## Computed band gap, ionisation energy and electron affinity for films with (110) faces

This table contains band gap, ionisation energy and electron affinity of 8 films with (110) faces, computed at the PBE+D3 level with Quantum ESPRESSO. The crystal structures had been relaxed beforehand with PBEsol.

\begin{tabular}{lrrrrr}
\hline
crystal & crystal structure & film & band gap (eV) & ionisation energy (eV) & electron affinity (eV) \\
\hline
In2SbP(110) & – & 8 Å, Sb at the surface & 0.50 & 4.2 & 3.71 \\
LiH(110) & rock salt & 9.9 Å & 2.93 & 4.2 & 1.29 \\
GeSn(110) & zinc blende & 10.8 Å, H-capped & 0.51 & 4.4 & 3.91 \\
InAs(110) & zinc blende & 4.3 Å & 1.53 & 5.0 & 3.51 \\
MgGeAs2(110) & I-42d & 10.6 Å & 0.91 & 5.2 & 4.27 \\
AlAs(110) & zinc blende & 16.1 Å & 0.97 & 5.3 & 4.34 \\
AgCl(110) & rock salt & 9.6 Å & 0.91 & 5.4 & 4.52 \\
SnSe2(110) & I-42d & 10.2 Å & 1.13 & 5.9 & 4.75 \\
\hline
\end{tabular}

No consistent tendency links the electron affinity to the band gap among the listed crystals. The band gap ranges from 0.50 eV for In2SbP(110) to 2.93 eV for LiH(110).